Crystals that contain gallium compared by minimum optical phonon frequency, formation energy and maximum zone-centre phonon frequency without LO shift

Here are 16 crystals that contain gallium. Their minimum optical phonon frequency, formation energy and maximum zone-centre phonon frequency without LO shift were calculated with MACE-MPA-0+D3(BJ) in MACE. Mean atomic mass comes straight from the formula, not from the calculations.

```
crystal,min. optical phonon at Γ (cm⁻¹),formation energy (eV/atom),mean atomic mass (u),"max. phonon at Γ, no LO shift (cm⁻¹)"
Ga3TeSe2 (Cm),49.1,-0.5043,82.5,277
Ga8Te3Se3S2 (P3m1),14.9,-0.4919,77.6,296
Al2GaInSe6 (P-6m2),-134.7,-0.4255,71.2,319
Ga2In3As3P2 (R3m),32.7,-0.2115,77.1,351
AlGaS3 (Pmn2_1),-89.9,-0.8256,38.6,545
GaCu2BS4 (I-4),82.4,-0.5451,42.0,567
MgGaInO4 (Imma),87.7,-2.2054,39.0,628
TaGaPb2N4 (P4mm),-151.0,-0.2427,90.1,669
NbGaO4 (P-4m2),63.4,-2.3464,37.8,673
ScGaO3 (P3m1),96.1,-2.8096,32.5,678
GdGa3O6 (Cm),52.2,-2.4122,46.2,686
YGa2N3 (P3m1),-34.5,-0.7921,45.1,697
Ca2TaGaN4 (P4mm),84.0,-1.0567,48.4,718
ScGaO3 (Cm),58.8,-2.8435,32.5,729
Sc3Al4GaN8 (Cm),110.9,-1.4584,26.5,746
AlGaO3 (Cm),121.7,-2.6451,28.9,768
```

Where the mean atomic mass is higher, the minimum optical phonon frequency is mostly lower. Compare Ca2TaGaN4 and AlGaS3: the mean atomic mass of Ca2TaGaN4 is higher (48.4 u against 38.6 u), while its minimum optical phonon frequency is higher (84.0 cm⁻¹ against -89.9 cm⁻¹).

The mean atomic mass of AlGaS3 and MgGaInO4 is nearly the same, 38.6 u vs 39.0 u, while the minimum optical phonon frequency is -89.9 cm⁻¹ vs 87.7 cm⁻¹. Mean minimum optical phonon frequency: 80.0 cm⁻¹ for the 6 crystals that contain oxygen, -3.6 cm⁻¹ for the others. The minimum optical phonon frequency ranges from -151.0 cm⁻¹ for TaGaPb2N4 to 121.7 cm⁻¹ for AlGaO3. Any negative phonon frequency in the table is really an imaginary frequency, so this form of the structure is not stable.